# Effective electron mass, minimum direct gap and mean nearest-neighbour distance of crystals of space group P-3m1

Each row of the table is one of 14 crystals of space group P-3m1. The columns give the effective electron mass, minimum direct gap and mean nearest-neighbour distance. These are results of PBEsol calculations in VASP.

```
crystal     electron mass (mₑ)  minimum direct gap (eV)  mean nearest-neighbour distance (Å)
Y3Sc2InN6                0.319                      1.0                                2.331
CaMg2P2                  0.395                      2.4                                2.642
Mg4ZnHgO6                0.394                      1.2                                2.135
Y3ScO6                   0.475                      3.3                                2.187
Mg2SnO3                  0.444                      0.9                                2.190
Zr2SN2                   0.423                      1.6                                2.258
Sr2ZrSnS6                0.362                      0.6                                2.651
Cs2PdC2                  0.442                      1.7                                2.215
Ca2PF                    0.206                      0.4                                2.768
Ba3Hf2TiO9               0.647                      2.8                                2.194
Na2CuCl3                 0.358                      1.6                                2.657
Ga3InCu4O8               0.524                      1.1                                1.891
ScAu2BiO4                0.487                      1.7                                2.074
BaHfN2O8                 0.708                      3.1                                1.540
```

The largest mean nearest-neighbour distance in the table belongs to Ca2PF, at 2.768 Å. The smallest belongs to BaHfN2O8, at 1.540 Å. The effective electron mass and the mean nearest-neighbour distance tend to move in opposite directions. There may be exceptions. The tendency does not hold for Cs2PdC2 and Mg4ZnHgO6. The effective electron mass of Cs2PdC2 is 0.442 mₑ, that of Mg4ZnHgO6 is 0.394 mₑ. The mean nearest-neighbour distance of Cs2PdC2 is 2.215 Å, that of Mg4ZnHgO6 is 2.135 Å, so it is larger for Cs2PdC2. Sr2ZrSnS6 and Y3Sc2InN6 also depart from the tendency: Sr2ZrSnS6 has the larger effective electron mass (0.362 mₑ against 0.319 mₑ), yet its mean nearest-neighbour distance is larger (2.651 Å against 2.331 Å). Not every crystal here has been made. These calculations cannot tell which ones can be. Some are known only from calculations.